The mean nearest-neighbour distance, Debye temperature and maximum zone-centre phonon frequency without LO shift of 13 crystals that contain lead are given in the table. All of them were obtained from calculations with MACE-MPA-0+D3(BJ) in MACE 0.3.16.

```
crystal    structure  mean nearest-neighbour distance (Å)  elastic Debye temperature (K)  max. phonon at Γ, no LO shift (cm⁻¹)
TiPbBi2O6         R3                               2.1076                         179.29                                573.66
TiSnPb2O6      Fm-3m                               2.1481                         284.23                                772.14
HfAl2PbO6     P4/mmm                               1.9901                         542.49                                859.70
Sr2HfPbO6      Fm-3m                               2.2358                         436.06                                793.57
BaSn2PbO6       Pmm2                               2.1917                         429.23                                655.11
HfTiPb2O6       Amm2                               2.0559                         328.03                                707.84
Ca2ZrPbO6     P4/mmm                               2.2472                         474.48                                797.45
Ba2SnPbO6      Fm-3m                               2.2643                         408.35                                698.85
BaZr2PbO6      Fm-3m                               2.2785                         467.93                                795.52
Cs2PbSe3        C2/m                               2.9461                         104.22                                201.54
Ba2ZrPbO6     P4/mmm                               2.2939                         418.05                                697.51
SrTi2PbO6      Fm-3m                               2.1304                         566.24                                804.23
Sr2TiPbO6      Fm-3m                               2.1553                         467.12                                774.19
```

Of the crystals in the table, SrTi2PbO6 has the highest Debye temperature (566.24 K) and Cs2PbSe3 the lowest Debye temperature (104.22 K). The maximum zone-centre phonon frequency without LO shift and the Debye temperature mostly move together in this table, with a higher maximum zone-centre phonon frequency without LO shift usually meaning a higher Debye temperature. Compare TiSnPb2O6 with BaSn2PbO6: the maximum zone-centre phonon frequency without LO shift is 772.14 cm⁻¹ for TiSnPb2O6 and 655.11 cm⁻¹ for BaSn2PbO6, so TiSnPb2O6 has the higher maximum zone-centre phonon frequency without LO shift. Even so, its Debye temperature of 284.23 K is lower than the 429.23 K of BaSn2PbO6. The 3 crystals that contain strontium have a mean Debye temperature of 489.81 K, the others one of 363.63 K.